**Calculated density and mean nearest-neighbour distance for crystals of space group Pm-3m that contain carbon**

This entry covers 12 crystals of space group Pm-3m that contain carbon. Their density and mean nearest-neighbour distance come from PBEsol calculations run in GPAW. Unlike the other columns, the mean atomic mass is not computed but simply read off from the formula.

| crystal | mean atomic mass (u) | density (g/cm³) | mean nearest-neighbour distance (Å) |
|---|---|---|---|
| Ni3PbC | 79.1 | 11.09 | 2.1097 |
| Zr3TaC4 | 62.8 | 8.57 | 2.3002 |
| Y3AlC | 61.1 | 4.49 | 2.6174 |
| Fe3SnC | 59.7 | 9.04 | 2.0564 |
| Mn3InC | 58.3 | 8.38 | 2.0931 |
| Ti3TaC4 | 46.6 | 7.57 | 2.1701 |
| Mg3TeC | 42.5 | 3.98 | 2.4139 |
| MgNi3C | 42.5 | 6.55 | 2.0446 |
| Ca3SeC | 42.2 | 3.00 | 2.6481 |
| Ti3AlC | 36.5 | 4.27 | 2.2424 |
| V4C3N | 31.7 | 6.03 | 2.0593 |
| Ti4C3N | 30.2 | 5.13 | 2.1376 |

Looking at the density, Ca3SeC is at the low end of the table with 3.00 g/cm³ and Ni3PbC at the high end with 11.09 g/cm³. As a rule, the density and the mean atomic mass go up together here, though not in every case.

It does not hold for V4C3N and Mg3TeC. Here the crystal with the higher density, V4C3N (6.03 g/cm³ against 3.98 g/cm³), is also the one whose mean atomic mass is lower (31.7 u against 42.5 u). The lower density of Mg3TeC comes from the room its atoms take up, 17.7 Å³ per atom against 8.7 Å³ for V4C3N. This outweighs their greater mass, since density is mean atomic mass divided by volume per atom.